We calculated the extinction coefficient at 589 nm and volume per atom of 6 crystals that contain zinc with r2SCAN, using VASP. The table collects the results.

| crystal | extinction coefficient at 589 nm | volume per atom (Å³) |
|---|---|---|
| ZnSiO3 (R3c) | 0.000 | 8.4 |
| ZnCN2 (R-3m) | 0.000 | 10.6 |
| ZnCdC2N4 (P-3m1) | 0.000 | 11.9 |
| Zn3Cd2TeS4 (R3m) | 0.086 | 23.4 |
| ZnCuAgSiSe4 (I-4) | 0.465 | 22.6 |
| ZnPb3Se4 (Pm-3m) | 2.400 | 27.2 |

The volume per atom ranges from 8.4 Å³ for ZnSiO3 up to 27.2 Å³ for ZnPb3Se4. Crystals with a larger volume per atom mostly have a higher extinction coefficient at 589 nm too. Zn3Cd2TeS4 and ZnCuAgSiSe4 go against this. Zn3Cd2TeS4 has the larger volume per atom, 23.4 Å³ to 22.6 Å³, while its extinction coefficient at 589 nm of 0.086 is lower than the 0.465 of ZnCuAgSiSe4.